The values of minimum direct gap, ionisation energy and electron affinity in this table are calculated, not measured. They come from r2SCAN runs in VASP for 11 films with (110) faces that contain selenium. Structures were relaxed beforehand with PBEsol.

```
crystal	crystal structure	film	minimum direct gap (eV)	ionisation energy (eV)	electron affinity (eV)
ZnSe(110)	zinc blende	12.0 Å	2.31	6.0	3.637
MgCdSe2(110)	I-42d	8.5 Å	2.58	6.4	3.775
Si3SeO5(110)	–	11 Å, Se at the surface	3.06	6.8	3.776
PbSe(110)	rock salt	10.8 Å	0.26	4.5	4.259
Sn4Pb2Te3Se3(110)	P2/m	7.6 Å	0.84	5.0	4.302
CdSe(110)	zinc blende	12.9 Å	1.61	6.0	4.352
LiAsSe2(110)	C2/m	10.8 Å	0.68	5.2	4.568
SnSeS(110)	I4_1md	5.3 Å	1.43	5.7	4.622
GeSe2(110)	I-42d	10.2 Å	1.69	6.3	4.669
HgSe(110)	–	9 Å, Se at the surface	0.80	5.5	4.684
Ti3Sn3Se2S10(110)	–	8 Å, Se at the surface	0.80	6.3	5.484
```

Si3SeO5(110) has the highest ionisation energy in the table, at 6.8 eV. PbSe(110) has the lowest, at 4.5 eV. Crystals with a larger minimum direct gap mostly have a higher ionisation energy as well. The tendency has exceptions. Compare SnSeS(110) with Ti3Sn3Se2S10(110). The minimum direct gap of SnSeS(110) is larger, at 1.43 eV versus 0.80 eV. Its ionisation energy, at 5.7 eV versus 6.3 eV, is lower all the same.